For this report, 13 crystals of space group I4mm were studied. Their elastic constant C11 and mean nearest-neighbour distance, as calculated with PET-OMat-S in UPET, are shown in the table.

| crystal | C11 (GPa) | mean nearest-neighbour distance (Å) |
|---|---|---|
| TiTaWC3 | 552.16 | 2.1428 |
| HfTiNbN3 | 460.27 | 2.1551 |
| Hf2NbCN2 | 453.05 | 2.2372 |
| WMo3Si4Ge4 | 390.50 | 2.6414 |
| HfTiSnN3 | 376.43 | 2.2197 |
| VW2Si5Ge | 318.47 | 2.5945 |
| TaNbWSi6 | 278.46 | 2.6514 |
| MnCoNi | 264.95 | 2.4293 |
| LaNiPtSi2 | 192.20 | 2.5336 |
| LaGaNi2Si | 158.16 | 2.5057 |
| Cu2AuPdSn2 | 117.49 | 2.6941 |
| CaZn3Ga | 79.62 | 2.6778 |
| Cs2NiBrCl5 | 18.87 | 2.5952 |

As a rough trend, the elastic constant C11 is lower for crystals whose mean nearest-neighbour distance is larger. WMo3Si4Ge4 departs from this tendency: its mean nearest-neighbour distance is larger than that of MnCoNi (2.6414 Å against 2.4293 Å), yet its elastic constant C11 is higher (390.50 GPa against 264.95 GPa). VW2Si5Ge and Cs2NiBrCl5 are almost equal in mean nearest-neighbour distance, at 2.5945 Å and 2.5952 Å, yet they differ clearly in elastic constant C11, which is 318.47 GPa for VW2Si5Ge and 18.87 GPa for Cs2NiBrCl5. The largest mean nearest-neighbour distance is found for Cu2AuPdSn2 and the smallest for TiTaWC3, with values of 2.6941 Å and 2.1428 Å.

Calculations of this kind say nothing about whether all of these crystals can be made, and a few of them are known only on paper.